### Crystals of space group P4/mmm: elastic constant C33 and elastic constant C11

The data set covers 9 crystals of space group P4/mmm. Their elastic constant C33 and elastic constant C11 are computed values, from PET-OMat-S calculations run in UPET.

| crystal | C33 (GPa) | C11 (GPa) |
|---|---|---|
| MnFe5Co2Pt2 | 125.81 | 235.91 |
| Mn2PdPt | 153.44 | 122.08 |
| La3ScAl2O9 | 331.49 | 323.21 |
| CsKAu2 | 14.70 | 21.80 |
| WSeO2 | 297.42 | 473.24 |
| Sr2FePtO6 | 209.20 | 203.97 |
| La2NiSiO6 | 322.45 | 303.47 |
| MgCuPBr | 138.36 | 63.13 |
| Ti2TaRu3 | 338.61 | 346.49 |

The highest elastic constant C11 in the table belongs to WSeO2 (473.24 GPa), and the lowest to CsKAu2 (21.80 GPa). On the whole, elastic constant C33 and elastic constant C11 rise together: where the elastic constant C33 is higher, the elastic constant C11 tends to be higher as well. The trend does not hold for Mn2PdPt and MnFe5Co2Pt2. Although Mn2PdPt has the higher elastic constant C33 of the two (153.44 GPa versus 125.81 GPa), its elastic constant C11 of 122.08 GPa is lower than that of MnFe5Co2Pt2 (235.91 GPa). Averaged over the 4 entries that contain oxygen, the elastic constant C11 is 325.97 GPa, compared with 157.88 GPa for the rest.